# Calculated volume per atom, band gap, effective hole mass and formation energy of crystals that contain hafnium

For 9 crystals that contain hafnium I ran r2SCAN+D3(BJ) calculations in the unnamed plane-wave code. The table shows the resulting volume per atom, band gap, effective hole mass and formation energy.

```
crystal	structure	volume per atom (Å³)	band gap (eV)	hole mass (mₑ)	formation energy (eV/atom)
HfPtSe4	P2/m	23.43	0.4	0.4	-0.908
Hf2SiGeO8	I-4	9.96	5.3	1.5	-3.146
Hf3SeS5	Cm	22.90	1.2	0.5	-1.834
HfPtS4	P2/m	20.58	1.0	0.7	-1.114
ZrHf2Te2S4	C2/m	26.23	0.6	0.3	-1.579
MgHfSi2O7	C2	11.33	5.5	2.5	-3.282
HfGeO4	Cmmm	10.89	2.3	1.7	-2.748
ZrHf3Se3S5	Cm	23.62	0.9	0.3	-1.761
ZrHfSiGeO8	I-4	10.03	4.9	1.5	-3.133
```

I get a mean effective hole mass of 1.8 mₑ for the 4 crystals that contain oxygen and 0.4 mₑ for all others. The band gap and the effective hole mass follow each other fairly well: a larger band gap mostly means a larger effective hole mass, with some exceptions. It doesn't hold for every pair. For Hf2SiGeO8 I get a band gap of 5.3 eV and an effective hole mass of 1.5 mₑ, for HfGeO4 a band gap of 2.3 eV and an effective hole mass of 1.7 mₑ, so Hf2SiGeO8 has the larger band gap but its effective hole mass is smaller.